Films that contain aluminium and their calculated ionisation energy, electron affinity and minimum direct gap

For 7 films that contain aluminium, the table gives the ionisation energy, electron affinity and minimum direct gap as obtained from HSE06@PBE calculations carried out with GPAW. The atomic positions and cell shapes had already been relaxed with PBEsol before the present calculations.

| crystal | crystal structure | film | ionisation energy (eV) | electron affinity (eV) | minimum direct gap (eV) |
|---|---|---|---|---|---|
| Al3Sb2P(100) | Imm2 | 8.4 Å | 5.5 | 4.0 | 1.75 |
| Al2GaAs3(11-20) | P3m1 | 10.0 Å | 5.6 | 4.2 | 1.70 |
| Al6SbAs5(10-10) | P31m | 12.2 Å | 5.6 | 3.6 | 2.09 |
| AlGa2N3(010) | Imm2 | 18.9 Å | 6.8 | 3.3 | 3.53 |
| InAlSb2(110) | I-42d | 4.5 Å | 5.3 | 3.5 | 1.92 |
| Al2GaInO6(10-10) | P-3m1 | 8.2 Å | 7.3 | 4.0 | 3.40 |
| Al3As2P(010) | Cc | 6.0 Å | 5.8 | 4.9 | 0.85 |

The electron affinity ranges from 3.3 eV for AlGa2N3(010) to 4.9 eV for Al3As2P(010). The minimum direct gap and the electron affinity run roughly against each other: a larger minimum direct gap usually comes with a smaller electron affinity. Al2GaInO6(10-10) and InAlSb2(110) show that the rule can fail. The minimum direct gap is larger for Al2GaInO6(10-10) (3.40 eV) than for InAlSb2(110) (1.92 eV), whereas the electron affinity is larger for Al2GaInO6(10-10) (4.0 eV) than for InAlSb2(110) (3.5 eV). The 3 crystals that contain arsenic have a mean electron affinity of 4.2 eV, compared with 3.7 eV for the rest.